Below are density of states near the Fermi level and maximum atomic spin moment for 14 point defects in crystals that contain manganese. These are calculated values, obtained with r2SCAN in VASP.

| crystal | crystal structure | defect | DOS within 0.4 eV of the Fermi level (states/eV per atom) | max. spin moment of an atom (μB) |
|---|---|---|---|---|
| MnAuSb | half-Heusler | 25% Co | 0.68 | 4.348 |
| MnPt5P | P4/mmm | P interstitial, cell of 29 atoms | 0.32 | 4.162 |
| Sc2MnPt9 | P4/mmm | H interstitial, cell of 25 atoms | 0.62 | 4.110 |
| TiMnP2 | P-3m1 | 25% Se | 0.43 | 3.947 |
| MnNi2Sn | Heusler | 25% Sb | 0.55 | 3.921 |
| Mn3N2 | I4/mmm | O-doped, cell of 40 atoms | 0.31 | 3.857 |
| Mn3Co2Ni7 | P2/m | Ni vacancy (site 5 of 5), cell of 23 atoms | 0.71 | 3.706 |
| MgMnMo2N4 | P-3m1 | 25% C | 0.16 | 3.630 |
| Mn6ZnGeN2 | P4/mmm | Zn-on-Ge antisite, cell of 40 atoms | 0.49 | 3.498 |
| Mn5Si3 | P6_3/mcm | Sn-doped, cell of 32 atoms | 0.42 | 3.467 |
| MnCo | CsCl type | Cu-doped, cell of 32 atoms | 0.73 | 3.229 |
| MnGaCo2 | Heusler | Fe-doped, cell of 32 atoms | 0.72 | 3.122 |
| MnSi | P2_13 | 25% Zn | 0.45 | 2.799 |
| Mn2ZnO6 | P-31m | O vacancy, cell of 26 atoms | 0.35 | 2.652 |

The maximum atomic spin moment does not follow the density of states near the Fermi level in any clear way in these data. Splitting the table, the 3 crystals that contain cobalt average 0.72 states/eV per atom in density of states near the Fermi level. The others average 0.43 states/eV per atom.